**Outward shift of the neighbours, maximum shift of a host atom and density of states near the Fermi level for titanium vacancies in crystals that contain silicon: calculated values**

The following table holds calculated values of the outward shift of the neighbours, maximum shift of a host atom and density of states near the Fermi level for 6 titanium vacancies in crystals that contain silicon. The calculations were done with PBEsol in Quantum ESPRESSO.

| crystal | crystal structure | defect | mean outward shift of neighbours (Å) | max. shift of a host atom (Å) | DOS within 0.4 eV of the Fermi level (states/eV per atom) |
|---|---|---|---|---|---|
| Ti2SiGe | Pmmm | Ti vacancy (site 2 of 2), cell of 31 atoms | −0.06 | 0.134 | 0.67 |
| Ti5V3Si8 | Cmmm | Ti vacancy (site 1 of 3), cell of 31 atoms | −0.05 | 0.141 | 0.70 |
| TiSi | Pnma | Ti vacancy, cell of 31 atoms | −0.10 | 0.134 | 0.48 |
| ZrTiSi4 | Amm2 | Ti vacancy, cell of 29 atoms | −0.09 | 0.155 | 0.25 |
| TiTaNb2Si4 | Pmm2 | Ti vacancy, cell of 31 atoms | −0.08 | 0.166 | 0.48 |
| Ti5Si3 | P6_3/mcm | Ti vacancy (8-fold site), cell of 31 atoms | −0.07 | 0.123 | 0.73 |

Where the density of states near the Fermi level is higher, the maximum shift of a host atom is mostly smaller. Against this tendency, the Ti vacancy in Ti5V3Si8 has a higher density of states near the Fermi level than the Ti vacancy in TiSi (0.70 states/eV per atom against 0.48 states/eV per atom) and still a larger maximum shift of a host atom (0.141 Å against 0.134 Å). Of all crystals listed, the Ti vacancy in TiTaNb2Si4 has the largest maximum shift of a host atom, at 0.166 Å, and the Ti vacancy in Ti5Si3 the smallest, at 0.123 Å.